The table below lists mean nearest-neighbour distance, density and band gap for 10 crystals of three elements, calculated with PBE+U in VASP. Mean atomic mass comes from the formula alone, not from the calculations.

| crystal | structure | mean nearest-neighbour distance (Å) | density (g/cm³) | band gap (eV) | mean atomic mass (u) |
|---|---|---|---|---|---|
| GaCuS2 | P3m1 | 2.27 | 4.191 | 0.000 | 49 |
| ScCrO3 | R3c | 2.03 | 4.384 | 2.528 | 29 |
| CdGeP2 | I-42d | 2.42 | 4.415 | 0.600 | 62 |
| Cu4SO | P-43m | 1.91 | 5.111 | 1.435 | 50 |
| CaSb2O6 | Fm-3m | 2.06 | 5.158 | 0.000 | 42 |
| CdPbS2 | P3m1 | 2.64 | 5.179 | 1.261 | 96 |
| Zn3CdO4 | P3m1 | 1.98 | 5.984 | 0.434 | 47 |
| HgZnTe2 | P3m1 | 2.75 | 6.555 | 0.000 | 130 |
| BaPd2As2 | P4/mmm | 2.76 | 7.384 | 0.000 | 100 |
| TaFeSb | half-Heusler | 2.56 | 11.462 | 0.883 | 120 |

Of all entries, BaPd2As2 has the largest mean nearest-neighbour distance, at 2.76 Å. Cu4SO has the smallest, at 1.91 Å. There is a positive tendency between mean nearest-neighbour distance and mean atomic mass. Where the mean nearest-neighbour distance is larger, the mean atomic mass is mostly higher too. The tendency breaks for CaSb2O6 and Cu4SO. Although the mean nearest-neighbour distance of CaSb2O6 (2.06 Å) is larger than that of Cu4SO (1.91 Å), the mean atomic mass of CaSb2O6 (42 u) is lower than that of Cu4SO (50 u).